The table lists maximum atomic spin moment, defect formation energy and maximum gap near the Fermi level for 6 point defects in crystals that contain bismuth, calculated with r2SCAN+D3(BJ) in GPAW 26.7.0.

| crystal | crystal structure | defect | max. spin moment of an atom (μB) | defect formation energy (eV) | max. gap near the Fermi level (eV) |
|---|---|---|---|---|---|
| BiClO | P4/nmm | Cl vacancy, cell of 23 atoms | 0.0 | 3.84 | 2.56 |
| BiTeI | P3m1 | Bi vacancy, cell of 26 atoms | 0.3 | 3.43 | 1.14 |
| NaBiAsBr | R3m | Br vacancy, cell of 27 atoms | 0.1 | 3.27 | 0.52 |
| BiSBr | Pnma | S-on-Br antisite, cell of 24 atoms | 0.4 | 2.21 | 1.41 |
| BiSI | Pnma | Bi-on-S antisite, cell of 24 atoms | 0.1 | 2.15 | 0.86 |
| BiI | C2/m | I vacancy (site 1 of 2), cell of 23 atoms | 0.1 | 1.33 | 0.41 |

Of all entries, the I vacancy in BiI shows the lowest defect formation energy, 1.33 eV, and the Cl vacancy in BiClO the highest defect formation energy, 3.84 eV. Across the table, defect formation energies and maximum gaps near the Fermi level mostly rise together. Compare the Bi vacancy in BiTeI with the S-on-Br antisite in BiSBr: the defect formation energy of the Bi vacancy in BiTeI is higher at 3.43 eV (against 2.21 eV), but its maximum gap near the Fermi level of 1.14 eV is smaller than the 1.41 eV of the S-on-Br antisite in BiSBr.

These are neutral defects. Their energies count atoms as exchanged with the pure elements.